**Table of work function and density of states near the Fermi level for films with (010) faces**

Calculations with PBE in CP2K gave the work function and density of states near the Fermi level shown here. The table contains 16 films with (010) faces. Atomic positions and cells were relaxed beforehand with PBEsol.

<table>
<tr><th>crystal</th><th>crystal structure</th><th>film</th><th>work function (eV)</th><th>DOS within 0.2 eV of the Fermi level (states/eV per atom)</th></tr>
<tr><td>RuWO4(010)</td><td>Cmmm</td><td>13.7 Å</td><td>5.4</td><td>0.45</td></tr>
<tr><td>PtSi(010)</td><td>Pnma</td><td>7.2 Å</td><td>4.9</td><td>0.36</td></tr>
<tr><td>CoNiB2(010)</td><td>Amm2</td><td>8.6 Å</td><td>4.9</td><td>0.51</td></tr>
<tr><td>NiPtSi2(010)</td><td>Pmc2_1</td><td>11.6 Å</td><td>4.8</td><td>0.49</td></tr>
<tr><td>TiTaSi4(010)</td><td>Amm2</td><td>7.1 Å</td><td>4.7</td><td>0.46</td></tr>
<tr><td>CoTe2(010)</td><td>Pnnm</td><td>9.3 Å</td><td>4.7</td><td>0.66</td></tr>
<tr><td>Co2AsP(010)</td><td>Pmn2_1</td><td>15.6 Å</td><td>4.6</td><td>0.64</td></tr>
<tr><td>NiCu5(010)</td><td>C2/m</td><td>7.5 Å</td><td>4.5</td><td>0.46</td></tr>
<tr><td>NiPdSi2(010)</td><td>P2_1/m</td><td>5.1 Å</td><td>4.5</td><td>0.37</td></tr>
<tr><td>VWSi4(010)</td><td>Cmmm</td><td>3.9 Å</td><td>4.4</td><td>1.18</td></tr>
<tr><td>Ni2SiGe(010)</td><td>Pmc2_1</td><td>11.2 Å</td><td>4.4</td><td>0.50</td></tr>
<tr><td>ZrRuP(010)</td><td>Pnma</td><td>7.7 Å</td><td>4.1</td><td>0.70</td></tr>
<tr><td>Nb3V2N5(010)</td><td>Amm2</td><td>21.4 Å</td><td>3.9</td><td>0.30</td></tr>
<tr><td>TiSi(010)</td><td>Pnma</td><td>10.9 Å</td><td>3.9</td><td>0.55</td></tr>
<tr><td>LiNb2O5(010)</td><td>Pmmn</td><td>12.1 Å</td><td>3.3</td><td>0.22</td></tr>
<tr><td>Cs2Rb(010)</td><td>Fmmm</td><td>18.9 Å</td><td>2.1</td><td>0.99</td></tr>
</table>

The highest density of states near the Fermi level in the table belongs to VWSi4(010), at 1.18 states/eV per atom. The lowest belongs to LiNb2O5(010), at 0.22 states/eV per atom. These data show no clear dependence of the density of states near the Fermi level on the work function.